Calculated values only: density and volume per atom of 16 crystals of four elements, obtained with UPET 0.3.1 at the PET-OMat-S level. No calculation lies behind the mean atomic mass. It is fixed by the composition in the formula.

\begin{tabular}{lrrrr}
\hline
crystal & structure & density (g/cm³) & volume per atom (Å³) & mean atomic mass (u) \\
\hline
MnFeH2O4 & Pmc2\_1 & 4.12 & 8.904 & 22 \\
ScAl4Ga3N8 & R-3m & 5.27 & 9.333 & 30 \\
Hf2TiNbC4 & C2/m & 9.71 & 11.662 & 68 \\
MnFe2Ni7Pt2 & Pmm2 & 11.12 & 12.041 & 81 \\
Zn4GaInO7 & P6\_3/mmc & 5.78 & 12.324 & 43 \\
TiVCo2Si2 & Pmc2\_1 & 6.03 & 12.522 & 45 \\
YScInN3 & P-3m1 & 6.15 & 13.073 & 48 \\
Co3Pd2Si3Ge2 & Cmmm & 7.49 & 13.728 & 62 \\
TaAlCoPt & P4mm & 13.59 & 14.115 & 115 \\
TaPb2BiO6 & Pmm2 & 8.48 & 17.633 & 90 \\
LaNi2SiSn & I4mm & 7.18 & 18.639 & 81 \\
Al3Ga2As4P & I-4m2 & 3.97 & 23.057 & 55 \\
ZnCd2SeS2 & P3m1 & 4.74 & 25.307 & 72 \\
Hg2PdPt3Te6 & P-3m1 & 10.08 & 25.509 & 155 \\
In4SbP2N & R3m & 5.28 & 25.811 & 82 \\
Ge2SnPb2C & P3m1 & 7.23 & 26.424 & 115 \\
\hline
\end{tabular}

A larger volume per atom tends to come with a higher mean atomic mass in this set. Al3Ga2As4P and MnFe2Ni7Pt2 go against this: Al3Ga2As4P has the larger volume per atom (23.057 Å³ against 12.041 Å³), yet its mean atomic mass is lower, 55 u against 81 u. Between MnFeH2O4 (8.904 Å³) and Ge2SnPb2C (26.424 Å³) lies the whole spread of volume per atom in this table. Similar volume per atom, different mean atomic mass: ZnCd2SeS2 has 25.307 Å³ and 72 u, Hg2PdPt3Te6 has 25.509 Å³ and 155 u.